**Point defects in crystals that contain arsenic: maximum shift of a host atom and outward shift of the neighbours**

The unnamed code was used to calculate the maximum shift of a host atom and outward shift of the neighbours of 7 point defects in crystals that contain arsenic with PBEsol, and the results were entered in the table.

| crystal | crystal structure | defect | max. shift of a host atom (Å) | mean outward shift of neighbours (Å) |
|---|---|---|---|---|
| Cu3AsS4 | P-43m | S vacancy, cell of 31 atoms | 0.619 | 0.41 |
| Sr2As | I4/mmm | Sr vacancy (9-fold site), cell of 29 atoms | 0.308 | 0.12 |
| Al3Ga4As7 | R3m | Ga-on-As antisite (site 6 of 7), cell of 56 atoms | 0.101 | 0.04 |
| HfMoAs2 | Imm2 | Mo-on-As antisite (next to 2 Hf and 4 Mo), cell of 36 atoms | 0.211 | 0.03 |
| AlGaIn2SbAs3 | Pm | As-on-In antisite (next to 2 As and 2 Sb), cell of 32 atoms | 0.122 | -0.02 |
| Al2GaAs3 | P3m1 | Al vacancy (site 1 of 2), +1% biaxial strain in the (0001) plane, cell of 53 atoms | 0.343 | -0.19 |
| GaIn2As3 | Imm2 | As vacancy (next to 1 Ga and 3 In), cell of 29 atoms | 0.575 | -0.26 |

The maximum shift of a host atom of a crystal here gave no useful indication of its outward shift of the neighbours.